### Calculated formation energy, density and mean nearest-neighbour distance of crystals that contain titanium

For 13 crystals that contain titanium, the formation energy, density and mean nearest-neighbour distance were calculated with MACE-MPA-0+D3(BJ). The program used was MACE 0.3.16. The table below shows the results. The column with the mean atomic mass was not calculated. It is obtained from the formula of each crystal.

| crystal | structure | formation energy (eV/atom) | density (g/cm³) | mean nearest-neighbour distance (Å) | mean atomic mass (u) |
|---|---|---|---|---|---|
| Ti3Si3N8 | Pm | −1.22 | 3.4 | 1.774 | 24.28 |
| Na4TiZn2SnSe6S2 | Cm | −0.90 | 4.0 | 2.504 | 57.95 |
| Mg4HfTiSe8 | P222_1 | −1.20 | 4.8 | 2.560 | 68.24 |
| BaCaTi2O6 | P4mm | −3.31 | 4.9 | 2.048 | 36.91 |
| Zr2HfTiSO7 | C2 | −3.13 | 5.1 | 2.046 | 46.07 |
| BaSrTi2O6 | I4mm | −3.35 | 5.5 | 2.089 | 41.67 |
| ZrHfTi2Se8 | Pmm2 | −1.09 | 5.8 | 2.543 | 83.10 |
| ScTiTaO6 | P4_2nm | −3.32 | 5.9 | 1.983 | 41.09 |
| BaSrTiSnO6 | I-4 | −2.91 | 6.2 | 2.134 | 48.75 |
| Ba3Ti2SnO9 | Cmmm | −3.02 | 6.4 | 2.161 | 51.36 |
| HfTiO4 | Cmmm | −3.46 | 7.0 | 1.992 | 48.39 |
| ZrTiPb2O6 | Pmm2 | −2.57 | 7.7 | 2.050 | 64.95 |
| Ti2Pt2SiGe | R3m | −0.89 | 9.5 | 2.526 | 97.77 |

The largest mean nearest-neighbour distance in the table belongs to Mg4HfTiSe8 (2.560 Å), and the smallest to Ti3Si3N8 (1.774 Å). The mean nearest-neighbour distance and the mean atomic mass tend to rise together: a larger mean nearest-neighbour distance usually goes with a higher mean atomic mass. Compare Mg4HfTiSe8 and Ti2Pt2SiGe. Mg4HfTiSe8 has the larger mean nearest-neighbour distance, 2.560 Å against 2.526 Å. Its mean atomic mass, however, is lower: 68.24 u against 97.77 u. Compare Na4TiZn2SnSe6S2 and Ti2Pt2SiGe. Their mean nearest-neighbour distances are close, 2.504 Å against 2.526 Å. Their mean atomic masses are not: 57.95 u against 97.77 u.